For 6 films with (0001) faces, the table reports the maximum atomic spin moment and surface energy as calculated with PBE in FLEUR.

```
crystal       crystal structure    film  max. spin moment of an atom (μB)  surface energy (J/m²)
Fe3Ni2(0001)               R-3m  12.3 Å                               3.0                   2.25
Gd2O3(0001)               P-3m1  17.9 Å                               6.9                   0.71
NiIr2(0001)           CdI2 type   6.4 Å                               0.8                   2.02
MnZn3(0001)            P6_3/mmc   8.7 Å                               3.7                   0.99
Fe3Co2(0001)               R-3m  12.3 Å                               2.6                   2.61
Tb(0001)                    hcp   5.8 Å                               6.0                   0.79
```

The table places Fe3Co2(0001) at the top in surface energy with 2.61 J/m² and Gd2O3(0001) at the bottom with 0.71 J/m². In most pairs of crystals, the one with the larger maximum atomic spin moment has the lower surface energy. Against the trend, the surface energy of Fe3Ni2(0001) is higher than that of NiIr2(0001), 2.25 J/m² against 2.02 J/m², although its maximum atomic spin moment is larger, 3.0 μB against 0.8 μB.